Calculated values of lattice parameter a, Fermi velocity and lattice parameter b across crystals of space group Immm

We report the lattice parameter a, Fermi velocity and lattice parameter b of 13 crystals of space group Immm. Every value results from a calculation with LDA in GPAW.

| crystal | a (Å) | mean Fermi velocity (×10⁵ m/s) | b (Å) |
|---|---|---|---|
| VNi2 | 2.468 | 3.66 | 3.49 |
| VPd2 | 2.679 | 4.14 | 3.73 |
| VPt2 | 2.687 | 4.75 | 3.76 |
| NiCu2 | 2.461 | 4.91 | 3.49 |
| TaPd2 | 2.818 | 5.42 | 3.82 |
| Pt2Mo | 2.723 | 5.57 | 3.91 |
| NbPd2 | 2.774 | 5.78 | 3.89 |
| Pt2W | 2.738 | 5.81 | 3.91 |
| NbPt2 | 2.765 | 6.42 | 3.93 |
| Cu2Pt | 2.672 | 6.61 | 3.55 |
| Al2Ni | 3.097 | 7.80 | 3.15 |
| MgAg2 | 3.036 | 12.28 | 3.75 |
| GaSb | 3.180 | 12.32 | 4.96 |

A higher Fermi velocity mostly goes with a larger lattice parameter a in this set. Cu2Pt and TaPd2 illustrate a departure: the Fermi velocity is 6.61 ×10⁵ m/s for Cu2Pt and 5.42 ×10⁵ m/s for TaPd2, but the lattice parameter a of Cu2Pt (2.672 Å) is smaller than that of TaPd2 (2.818 Å). We split the table into the 3 crystals that contain vanadium and the others. Their mean Fermi velocity is 4.18 ×10⁵ m/s and 7.29 ×10⁵ m/s, respectively. Along the series VNi2 3.66 ×10⁵ m/s, VPd2 4.14 ×10⁵ m/s, VPt2 4.75 ×10⁵ m/s, only one element changes, moving down a group, and the Fermi velocity rises at each step.